Here 8 crystals of space group P6_3/mmc are listed with bulk modulus, Young's modulus, density and volume per atom. These values were calculated in SIESTA with AM05.

```
crystal  bulk modulus (GPa)  Young's modulus (GPa)  density (g/cm³)  volume per atom (Å³)
ScSb                   51.6                     31              4.5                30.827
Sn                     40.9                     60              5.5                35.653
NbP                   147.0                    115              5.4                18.912
Ge                     69.3                    119              5.1                23.498
ScN                   171.3                    193              3.7                13.236
MoN2                  349.9                    541              7.3                 9.337
WN2                   379.1                    591             12.4                 9.448
C                     450.3                   1140              3.5                 5.717
```

Across this table, knowing the volume per atom of a crystal says little about its density. To obtain density in g/cm³, divide the mean atomic mass in u by the volume per atom in Å³. Then multiply by 1.6605. For MoN2 the volume per atom is 9.337 Å³, close to the 9.448 Å³ of WN2. The density of MoN2, 7.3 g/cm³, differs clearly from the 12.4 g/cm³ of WN2.